**Table: lattice parameter c and density for crystals of space group C2 that contain oxygen**

Each row of the table is one of 7 crystals of space group C2 that contain oxygen. The lattice parameter c and density are given for each. The calculations used vdW-DF-cx and were run in SIESTA 5.4.2.

| crystal | c (Å) | density (g/cm³) |
|---|---|---|
| LaYAg2W4O16 | 7.28 | 7.543 |
| Na4IrRuO6 | 5.61 | 5.867 |
| BaCa3Pd2O6 | 5.25 | 5.490 |
| GeC2O6 | 4.90 | 3.957 |
| LuScSi2O7 | 4.69 | 4.883 |
| Li4ZrTiO6 | 5.21 | 3.862 |
| Ba3CaPd2O6 | 5.49 | 6.447 |

For LaYAg2W4O16 the density is 7.543 g/cm³. No crystal in the table goes above that. For Li4ZrTiO6 it is 3.862 g/cm³, and none goes below. Now compare lattice parameter c and density. Crystals with a larger lattice parameter c mostly have a higher density as well. This is a tendency, not a strict rule. Here is a case that breaks the rule. Li4ZrTiO6 has a lattice parameter c of 5.21 Å, LuScSi2O7 one of 4.69 Å. So the lattice parameter c is larger for Li4ZrTiO6. Its density is 3.862 g/cm³, though, and that is lower than 4.883 g/cm³ for LuScSi2O7. A similar lattice parameter c does not mean a similar density. BaCa3Pd2O6 and Li4ZrTiO6 show this. The lattice parameter c is 5.25 Å against 5.21 Å, but the density is 5.490 g/cm³ against 3.862 g/cm³.